### Results for crystals that contain bromine: mean nearest-neighbour distance and band gap

The table lists mean nearest-neighbour distance and band gap for 17 crystals that contain bromine. All values were calculated with LDA in CP2K.

\begin{tabular}{lrrr}
\hline
crystal & structure & mean nearest-neighbour distance (Å) & band gap (eV) \\
\hline
CuSbBr2F2 & P4mm & 2.35 & 0.00 \\
InCuBr3 & P2\_1/c & 2.56 & 0.00 \\
CdGeBr2O2 & Pmm2 & 2.17 & 0.00 \\
Hg2AsBr & R3m & 2.62 & 0.00 \\
In2PBr & Ima2 & 2.76 & 0.00 \\
BrN2O & R-3m & 1.93 & 0.00 \\
Cr2SbIBr2 & Pmm2 & 2.55 & 0.00 \\
Cr2AsIBr2 & Pmm2 & 2.49 & 0.00 \\
K2SI3Br3 & R3m & 2.82 & 0.20 \\
Mg2AsBr & R-3m & 2.72 & 0.46 \\
In2IBr & Amm2 & 3.06 & 0.65 \\
In3Br2Cl & P-6m2 & 3.14 & 0.67 \\
Ga2PBr & R3m & 2.46 & 1.05 \\
Ca2PBr & P-6m2 & 2.83 & 1.32 \\
CdSnI2Br2 & C2/m & 2.88 & 1.63 \\
NaBr & CsCl type & 3.12 & 2.89 \\
CsBr & rock salt & 3.53 & 4.37 \\
\hline
\end{tabular}

A larger mean nearest-neighbour distance goes with a larger band gap in most cases here. In2PBr and Ga2PBr go against this. The mean nearest-neighbour distance of In2PBr is larger, 2.76 Å against 2.46 Å. Yet its band gap is smaller, 0.00 eV against 1.05 eV. The mean nearest-neighbour distance ranges from 1.93 Å for BrN2O to 3.53 Å for CsBr.